The values in this table are calculated elastic constant C33, elastic constant C11, transverse speed of sound and elastic constant C12 for 11 crystals that contain oxygen, obtained with PET-OMat-S as implemented in UPET.

| crystal | structure | C33 (GPa) | C11 (GPa) | transverse speed of sound (km/s) | C12 (GPa) |
|---|---|---|---|---|---|
| GeO2 | P3_121 | 96.30 | 60.79 | 2.60 | 19.0 |
| NbVO4 | I4_1md | 346.10 | 405.20 | 3.94 | 28.5 |
| AuAsO2 | R-3m | 270.29 | 123.56 | 1.62 | 61.6 |
| K2ZrWO6 | P4/mmm | 242.69 | 363.15 | 4.18 | 66.0 |
| FeRuSb2O6 | R3 | 65.28 | 118.17 | 1.55 | 71.7 |
| Li4NiRu3O8 | R-3m | 195.94 | 171.23 | 2.79 | 80.9 |
| FeSbO3 | R3m | 118.47 | 171.94 | 2.02 | 81.3 |
| Ca2MgCdO4 | P3m1 | 174.81 | 119.70 | 2.92 | 90.9 |
| La3Al2FeO9 | P4/mmm | 295.02 | 285.82 | 4.16 | 92.2 |
| Sr2VSbO6 | P4/mmm | 304.58 | 248.74 | 3.88 | 97.4 |
| Zr2HfWO8 | P-4m2 | 302.38 | 377.82 | 3.36 | 211.5 |

The highest transverse speed of sound in the table belongs to K2ZrWO6, at 4.18 km/s, and the lowest to FeRuSb2O6, at 1.55 km/s. Across the table, the transverse speed of sound tends to be higher in crystals whose elastic constant C11 is higher. FeSbO3 and Ca2MgCdO4 go against this tendency. The elastic constant C11 of FeSbO3 is higher (171.94 GPa against 119.70 GPa), yet its transverse speed of sound is lower: 2.02 km/s against 2.92 km/s. NbVO4 compared with K2ZrWO6 gives a second exception. Its elastic constant C11 is higher (405.20 GPa against 363.15 GPa), and its transverse speed of sound is nevertheless lower (3.94 km/s against 4.18 km/s).